Using MACE and MACE-MPA-0, we calculated the Young's modulus, elastic constant C12 and elastic constant C13 for 8 crystals of two elements, and the table shows the results.

```
crystal	Young's modulus (GPa)	C12 (GPa)	C13 (GPa)
ZrPt8 (I4/mmm)	201.74	167.86	204.71
NbPt3 (P6_3/mmc)	265.57	207.61	174.53
AgW4 (I4/mmm)	213.42	202.97	169.71
Co3Pd2 (R-3m)	227.18	126.72	98.04
PdS (P4_2/m)	85.70	94.51	88.18
ThAl2 (P6/mmm)	147.04	53.14	65.15
VAl3 (I4/mmm)	197.40	124.66	55.52
TlSb2 (P6/mmm)	24.14	53.42	24.57
```

No crystal in the table exceeds the Young's modulus of NbPt3, at 265.57 GPa, and none falls below that of TlSb2, at 24.14 GPa. There is a clear tendency here for a higher Young's modulus to come with a higher elastic constant C12. Compare Co3Pd2 with ZrPt8. Co3Pd2 has a higher Young's modulus, 227.18 GPa against 201.74 GPa, and still its elastic constant C12, at 126.72 GPa, is lower than that of ZrPt8, at 167.86 GPa.